**Notes on crystals that contain cobalt: degree of spin polarisation near the Fermi level, Fermi velocity and maximum atomic spin moment**

The table below covers 9 crystals that contain cobalt. Its columns give the degree of spin polarisation near the Fermi level, Fermi velocity and maximum atomic spin moment. None of these values was measured. They come from r2SCAN calculations in the unnamed plane-wave code. The structures used here come from an earlier relaxation with PBEsol. The mean atomic mass is not a calculated result. It follows from the formula.

```
crystal	degree of spin polarisation (%)	mean atomic mass (u)	mean Fermi velocity (×10⁵ m/s)	max. spin moment of an atom (μB)
VCo2Sn (Heusler)	100.00	71.9	1.7	1.189
Co2NiCu (Cm)	68.30	60.0	3.0	1.956
CoNiCu (I4mm)	61.16	60.4	3.9	1.960
Co2CuPt (Cm)	59.60	94.1	3.3	2.034
CoNi2Pt (Cmmm)	61.28	92.8	3.4	2.067
CoCuPt2 (Pmmm)	43.70	128.2	5.1	2.213
FeCo (Imma)	44.81	57.4	5.4	2.901
FeCo2Pt (Pmmm)	66.62	92.2	3.3	2.949
FeCoNiPt (Pmmm)	40.84	92.1	4.9	3.165
```

FeCo has the highest Fermi velocity in the table, at 5.4 ×10⁵ m/s. VCo2Sn has the lowest Fermi velocity, at 1.7 ×10⁵ m/s. In most cases a higher Fermi velocity goes with a lower degree of spin polarisation near the Fermi level. The tendency does not always hold. For FeCo the Fermi velocity is 5.4 ×10⁵ m/s, for FeCoNiPt it is 4.9 ×10⁵ m/s. The degree of spin polarisation near the Fermi level of FeCo is 44.81 %, which is higher than the 40.84 % of FeCoNiPt. Among the crystals that contain iron, 3 in all, the mean Fermi velocity is 4.5 ×10⁵ m/s. Among the others it is 3.4 ×10⁵ m/s.